### Table of change in volume per atom, distance to the site's neighbours and maximum gap near the Fermi level for point defects in crystals that contain germanium

Calculations with r2SCAN in VASP 6.6.1 gave the change in volume per atom, distance to the site's neighbours and maximum gap near the Fermi level shown here for 14 point defects in crystals that contain germanium.

```
crystal    crystal structure                      defect  change in volume (%)  mean distance to neighbours (Å)  max. gap near the Fermi level (eV)
Si2GeSnO8                 Pm                      25% Al                  1.94                             1.90                               3.161
Ge3Sn3N8                 P-6   C-doped, cell of 28 atoms                  0.96                             2.00                               1.024
GeSnO4               P-42_1m  In-doped, cell of 24 atoms                  1.36                             2.12                               1.895
Si2Ge                     Pm   B-doped, cell of 24 atoms                 -3.46                             2.12                               0.563
CsGeI3                   R3m                     4.76% S                 -4.91                             2.30                               0.988
SiGeN2O                 P2_1                      25% As                  4.29                             2.34                               1.900
Si13Ge                   R3m                     2.56% P                 -0.62                             2.34                               0.500
Si3Ge                   Pmma   P-doped, cell of 32 atoms                 -0.77                             2.34                               0.449
Si4Ge                    R3m  As-doped, cell of 30 atoms                 -0.33                             2.42                               0.609
Si10GeSn                  Cm  Al-doped, cell of 36 atoms                  0.54                             2.43                               0.342
Ga2GeS                 I-42d  As-doped, cell of 32 atoms                  0.89                             2.47                               1.019
Si4GeSnC4                I-4  Bi-doped, cell of 40 atoms                  1.75                             2.49                               0.973
MgGeP2                 I-42d                      25% Ag                 -1.13                             2.49                               1.305
Ge3N4                  Fd-3m                    6.25% Cl                  6.04                             2.49                               0.206
```

Of all entries, Ge3N4 with 6.25% Cl has the largest change in volume per atom, 6.04 %, and CsGeI3 with 4.76% S the smallest change in volume per atom, -4.91 %. In this set, the change in volume per atom shows no clear dependence on the maximum gap near the Fermi level. For CsGeI3 with 4.76% S and Bi-doped Si4GeSnC4, the maximum gap near the Fermi level is 0.988 eV and 0.973 eV respectively, nearly the same, whereas the change in volume per atom is -4.91 % and 1.75 %.